# Comparison of crystals of two elements by electron–phonon coupling constant and volume per atom

Below are the electron–phonon coupling constant and volume per atom of 10 crystals of two elements, obtained from PBEsol calculations in the unnamed code.

```
crystal	electron–phonon coupling λ	volume per atom (Å³)
Cu2Pt (cubic Laves)	0.2	12.43
VSi2 (P6_422)	0.4	12.44
V2W (I4/mmm)	0.7	13.79
LiAg (WC type)	0.3	15.77
TaRe (P4/nmm)	0.6	15.98
Ag2Au (Cmcm)	0.2	16.78
Ta2Si (CdI2 type)	0.5	17.16
YRh2 (cubic Laves)	0.3	17.18
Al2Mo (P4/mmm)	0.3	18.70
SrPt2 (cubic Laves)	0.5	19.42
```

Across the table, the electron–phonon coupling constant varies without evident dependence on the volume per atom. LiAg and TaRe are almost alike in volume per atom, at 15.77 Å³ and 15.98 Å³, while their values of electron–phonon coupling constant, 0.3 and 0.6, are well apart.